**Change in volume per atom and distance to the site's neighbours of cadmium-doped crystals, as calculated**

The table below lists 11 cadmium-doped crystals with their change in volume per atom and distance to the site's neighbours. All of these values come from r2SCAN calculations run in VASP 6.6.1.

| crystal | crystal structure | defect | change in volume (%) | mean distance to neighbours (Å) |
|---|---|---|---|---|
| ZnGeO3 | R-3 | Cd-doped, cell of 40 atoms | 2.1 | 2.145 |
| AlGa2InO6 | R3 | Cd-doped, cell of 40 atoms | 2.8 | 2.202 |
| Sc4InN5 | I4/mmm | Cd-doped, cell of 50 atoms | 0.3 | 2.370 |
| Al2Ga3As5 | R3m | Cd-doped, cell of 30 atoms | 1.3 | 2.595 |
| Al2In3Sb3As2 | R3m | Cd-doped, cell of 30 atoms | 0.3 | 2.766 |
| GaInSb2 | R3m | Cd-doped, −1.5% biaxial strain in the (0001) plane, cell of 28 atoms | 0.7 | 2.782 |
| GaIn2Sb3 | Imm2 | Cd-doped, cell of 30 atoms | 0.8 | 2.795 |
| Hg3Te2S | P3m1 | Cd-doped, cell of 24 atoms | -0.1 | 2.808 |
| Al4RuMo | Cmmm | Cd-doped, cell of 36 atoms | 1.2 | 2.921 |
| CaSi2 | R-3m | Cd-doped, cell of 24 atoms | -0.7 | 3.005 |
| GaIn3Te4 | P-1 | Cd-doped, cell of 32 atoms | -0.5 | 3.058 |

The change in volume per atom and the distance to the site's neighbours mostly pull in opposite directions here. Where the change in volume per atom is larger, the distance to the site's neighbours is usually smaller. Not every pair fits. For Cd-doped Al4RuMo the change in volume per atom is 1.2 % and for Cd-doped Sc4InN5 it is 0.3 %, so Cd-doped Al4RuMo is ahead there. Its distance to the site's neighbours, however, is larger: 2.921 Å for Cd-doped Al4RuMo, 2.370 Å for Cd-doped Sc4InN5.